# Effective electron mass, volume per atom and minimum direct gap of crystals of three elements

For each of 15 crystals of three elements, the effective electron mass, volume per atom and minimum direct gap were calculated with PBE in Quantum ESPRESSO 7.5 and entered in the table below.

| crystal | electron mass (mₑ) | volume per atom (Å³) | minimum direct gap (eV) |
|---|---|---|---|
| KAu2Br3 (Cmcm) | 0.89 | 41.518 | 2.449 |
| Si3SnO8 (P-4) | 0.82 | 16.692 | 3.864 |
| ZrTi3O8 (C222) | 0.69 | 12.398 | 2.256 |
| Ag2HBr (P4/nmm) | 0.52 | 19.787 | 1.255 |
| YGaN2 (I4_1/amd) | 0.43 | 12.691 | 1.661 |
| KSrBr3 (P4/mbm) | 0.39 | 39.811 | 3.980 |
| AlGaO3 (R3c) | 0.32 | 9.400 | 3.738 |
| Sc3InN4 (Cmmm) | 0.31 | 11.886 | 0.805 |
| MgGeO3 (I4/mcm) | 0.30 | 9.901 | 2.234 |
| YAlN2 (P-4m2) | 0.27 | 14.237 | 2.262 |
| Mg2PBr (P3m1) | 0.21 | 23.437 | 1.831 |
| InAlN2 (Cm) | 0.15 | 13.040 | 1.095 |
| Zn4HgS5 (R3m) | 0.14 | 21.444 | 0.853 |
| LiInTe2 (P-4m2) | 0.13 | 33.744 | 0.804 |
| ZnHgS2 (P3m1) | 0.06 | 23.374 | 0.341 |

KAu2Br3 shows the largest volume per atom in the table (41.518 Å³), AlGaO3 the smallest (9.400 Å³). No clear relation between the effective electron mass and the volume per atom appears in this table. A mean volume per atom of 31.138 Å³ is found for the 4 crystals that contain bromine, and of 16.255 Å³ for the rest.

PBE usually gives volumes slightly larger than measured, and hence densities slightly too low.